Data brief on crystals with the rock-salt structure: volume per atom and Fermi velocity

This brief covers 7 crystals with the rock-salt structure. The volume per atom and Fermi velocity in the table come from my r2SCAN+D4 calculations in VASP.

```
crystal,volume per atom (Å³),mean Fermi velocity (×10⁵ m/s)
TmSb,29.6,1.30
CdTe,27.8,5.18
LuTe,26.9,8.52
TmP,21.9,1.15
LuSe,21.7,9.15
GaSe,20.2,9.97
GaS,17.5,8.91
```

The volume per atom is largest for TmSb and smallest for GaS, at 29.6 Å³ and 17.5 Å³ respectively. Crystals with a larger volume per atom mostly have a lower Fermi velocity, though not in every case. I note an exception in CdTe and TmP. The volume per atom is 27.8 Å³ for CdTe and 21.9 Å³ for TmP, and the Fermi velocity is 5.18 ×10⁵ m/s and 1.15 ×10⁵ m/s, so the Fermi velocity of CdTe is higher. For TmP and LuSe, a near match in volume per atom (21.9 Å³, 21.7 Å³) comes with a clear gap in Fermi velocity (1.15 ×10⁵ m/s, 9.15 ×10⁵ m/s).